**Crystals of space group Imm2: minimum direct gaps**

The following table collects minimum direct gaps for 9 crystals of space group Imm2. These are calculated values, obtained with WC using Quantum ESPRESSO. These calculations start from structures that had been relaxed with PBE, not with the method used for the values themselves. Unlike the other columns, the mean atomic mass does not come from the calculations but from the formula of each crystal.

```
crystal,minimum direct gap (eV),mean atomic mass (u)
NaNO2,2.626,17.25
SrHfAl2O6,4.100,41.61
Al3AsP2,1.485,36.30
Al3Sb2As,0.939,66.56
BaCaTi2O6,2.479,36.91
BaCaHf2O6,4.044,63.04
NaS2N,0.811,25.28
HfAl2PbO6,3.324,53.56
HfTi2SnO8,1.736,43.41
```

Among the crystals in the table, SrHfAl2O6 has the largest minimum direct gap (4.100 eV), and NaS2N has the smallest minimum direct gap (0.811 eV). If we compare the minimum direct gap with the mean atomic mass, no clear pattern appears in this set of crystals. The minimum direct gap is almost the same for SrHfAl2O6 and BaCaHf2O6, at 4.100 eV and 4.044 eV. Their mean atomic masses, 41.61 u and 63.04 u, differ clearly. Among the crystals, 6 contain oxygen. Their mean minimum direct gap is 3.051 eV, against 1.078 eV for the other crystals.